**Table of density, mean nearest-neighbour distance and minimum direct gap for crystals that contain zinc**

The table lists the density, mean nearest-neighbour distance and minimum direct gap of 11 crystals that contain zinc, calculated with AM05 in Quantum ESPRESSO.

```
crystal          density (g/cm³)  mean nearest-neighbour distance (Å)  minimum direct gap (eV)
KZnSb (P-6m2)               4.04                                 2.97                    0.635
KZnAs (P-6m2)               3.78                                 2.79                    0.430
Zn2TeS (R3m)                5.11                                 2.40                    0.301
MgZnS2 (P3m1)               3.04                                 2.36                    2.419
MgZnO2 (P4/mmm)             5.26                                 2.12                    2.786
ZnCdSn2O6 (R3)              6.92                                 2.07                    1.279
ZnF2 (rutile)               4.87                                 2.04                    3.610
ScZnInO4 (R3m)              5.44                                 2.03                    1.862
InGaZnO4 (R3m)              6.36                                 1.99                    1.207
ZnO (P4_2/mnm)              5.45                                 1.94                    0.754
ZnCdGe2O6 (R3)              6.48                                 1.93                    1.988
```

The density ranges from 3.04 g/cm³ for MgZnS2 to 6.92 g/cm³ for ZnCdSn2O6. Where the density is higher, the mean nearest-neighbour distance is usually smaller. Compare ZnCdSn2O6 and ZnO: the density of ZnCdSn2O6 is higher (6.92 g/cm³ against 5.45 g/cm³), but its mean nearest-neighbour distance is larger (2.07 Å against 1.94 Å). Likewise, KZnSb has a higher density than MgZnS2 (4.04 g/cm³ against 3.04 g/cm³), yet its mean nearest-neighbour distance is larger, at 2.97 Å against 2.36 Å. The 6 crystals that contain oxygen have a mean density of 5.99 g/cm³, the others one of 4.17 g/cm³.